**Crystals of space group R32: Young's modulus, band gap, maximum zone-centre phonon frequency without LO shift and formation energy**

This table holds calculated Young's modulus, band gap, maximum zone-centre phonon frequency without LO shift and formation energy for 10 crystals of space group R32. The method is PBEsol, and the program is VASP.

| crystal | Young's modulus (GPa) | band gap (eV) | max. phonon at Γ, no LO shift (cm⁻¹) | formation energy (eV/atom) |
|---|---|---|---|---|
| ZnSiO3 | 233 | 3.2 | 795 | -2.1759 |
| TaV2N3 | 613 | 0.0 | 681 | -1.3621 |
| CdSnO3 | 132 | 0.4 | 612 | -1.4808 |
| ScInO3 | 183 | 2.8 | 611 | -2.6217 |
| LuYO3 | 178 | 4.2 | 591 | -3.6212 |
| Ta2NbN3 | 600 | 0.0 | 582 | -1.3679 |
| GaInS3 | 75 | 0.4 | 348 | -0.5533 |
| Ti3Al2W3 | 186 | 0.0 | 339 | -0.1568 |
| Nb3Al2W3 | 258 | 0.0 | 324 | -0.1240 |
| W5Mo3 | 335 | 0.0 | 282 | 0.0877 |

The highest maximum zone-centre phonon frequency without LO shift belongs to ZnSiO3 (795 cm⁻¹), the lowest to W5Mo3 (282 cm⁻¹). Crystals with a higher maximum zone-centre phonon frequency without LO shift mostly have a lower formation energy. TaV2N3 and LuYO3 break the pattern. The maximum zone-centre phonon frequency without LO shift of TaV2N3 is higher (681 cm⁻¹ against 591 cm⁻¹), but its formation energy is higher (-1.3621 eV/atom against -3.6212 eV/atom). For LuYO3 and Ta2NbN3, maximum zone-centre phonon frequency without LO shift is nearly equal (591 cm⁻¹ against 582 cm⁻¹), while formation energy differs clearly (-3.6212 eV/atom against -1.3679 eV/atom).